## Data on crystals of space group P4/mmm: Fermi velocity and density of states near the Fermi level

The table below lists the Fermi velocity and density of states near the Fermi level of 16 crystals of space group P4/mmm, calculated with SCAN in VASP. All calculations use structures relaxed beforehand with PBEsol. Unlike the other columns, the mean atomic mass follows from the formula alone and was not calculated. Whether every crystal listed here can actually be made is not something these calculations reveal, and some are known only on paper.

| crystal | mean Fermi velocity (×10⁵ m/s) | DOS within 0.2 eV of the Fermi level (states/eV per atom) | mean atomic mass (u) |
|---|---|---|---|
| Ti2CuPt | 2.92 | 1.0 | 88.6 |
| TiTaC2 | 7.44 | 0.3 | 63.2 |
| TiAlCo2 | 2.81 | 0.7 | 48.2 |
| TiTaCN | 7.99 | 0.3 | 63.7 |
| Hg2TeS | 7.33 | 0.4 | 140.2 |
| Co2AuSn | 4.03 | 0.6 | 108.4 |
| NbAlRh2 | 6.18 | 0.5 | 81.4 |
| CaFeO2 | 4.04 | 0.3 | 32.0 |
| Sc2ZnAl | 3.71 | 0.6 | 45.6 |
| Ag2AuSn | 11.85 | 0.3 | 132.9 |
| CoRuSi2 | 4.20 | 0.4 | 54.0 |
| InAs | 11.33 | 0.5 | 94.9 |
| HfTaCN | 9.38 | 0.3 | 96.4 |
| HgPbTeSe | 6.83 | 0.3 | 153.6 |
| TaMoCN | 5.79 | 0.6 | 75.7 |
| ZnAlRe2 | 5.63 | 0.8 | 116.2 |

Of all entries, Ag2AuSn has the highest Fermi velocity (11.85 ×10⁵ m/s) and TiAlCo2 the lowest (2.81 ×10⁵ m/s). Where the density of states near the Fermi level is higher, the Fermi velocity is in most cases lower. For InAs and CaFeO2, the tendency is reversed. Although InAs has the higher density of states near the Fermi level (0.5 states/eV per atom against 0.3 states/eV per atom), its Fermi velocity of 11.33 ×10⁵ m/s is higher than that of CaFeO2, 4.04 ×10⁵ m/s. The 3 crystals that contain cobalt have a mean Fermi velocity of 3.68 ×10⁵ m/s, while the others average 6.96 ×10⁵ m/s.